**Computed elastic constant C33, Debye temperature and shear modulus across crystals that contain aluminium**

This table covers 17 crystals that contain aluminium. It shows elastic constant C33, Debye temperature and shear modulus. Each value is an r2SCAN result from the unnamed code.

| crystal | structure | C33 (GPa) | elastic Debye temperature (K) | shear modulus (GPa) |
|---|---|---|---|---|
| KNaAl2Te4 | I422 | 71.3 | 186 | 13.1 |
| AlCuAgIr | P3m1 | 276.0 | 334 | 66.8 |
| Al4GaIr5 | P4/mmm | 374.6 | 384 | 105.7 |
| Al4Pt | I4/mmm | 224.1 | 394 | 56.7 |
| AlAs | wurtzite | 161.1 | 401 | 43.8 |
| Al2CuRh | P3m1 | 273.9 | 402 | 55.2 |
| HfAl2W3C2 | P3m1 | 341.0 | 442 | 125.0 |
| TiAlIrRu | P4mm | 446.7 | 455 | 119.0 |
| ZrAl2W3C2 | P3m1 | 331.8 | 462 | 121.0 |
| TaAl2Ru3 | P4/mmm | 417.4 | 478 | 128.1 |
| Al6Ru | R-3 | 219.6 | 573 | 76.3 |
| TaAlO4 | I4_1/amd | 463.5 | 578 | 102.8 |
| NbAl10W | P312 | 277.8 | 586 | 96.2 |
| AlInO3 | R3c | 269.8 | 639 | 108.3 |
| YAl2N3 | P-3m1 | 527.1 | 770 | 127.3 |
| YAlN2 | P4/mmm | 363.9 | 770 | 143.2 |
| Al2InN3 | P-3m1 | 568.5 | 799 | 160.8 |

As a rule, a higher shear modulus goes with a higher elastic constant C33. Some crystals may not follow it. Take HfAl2W3C2 and TaAlO4. HfAl2W3C2 has the higher shear modulus, 125.0 GPa against 102.8 GPa. But its elastic constant C33 is lower, 341.0 GPa against 463.5 GPa. This is not the only exception. ZrAl2W3C2 has a higher shear modulus than Al4GaIr5, at 121.0 GPa against 105.7 GPa. But the elastic constant C33 of ZrAl2W3C2 is lower than that of Al4GaIr5: 331.8 GPa compared with 374.6 GPa. Al2InN3 has the highest elastic constant C33 in the table, at 568.5 GPa. KNaAl2Te4 has the lowest elastic constant C33, at 71.3 GPa.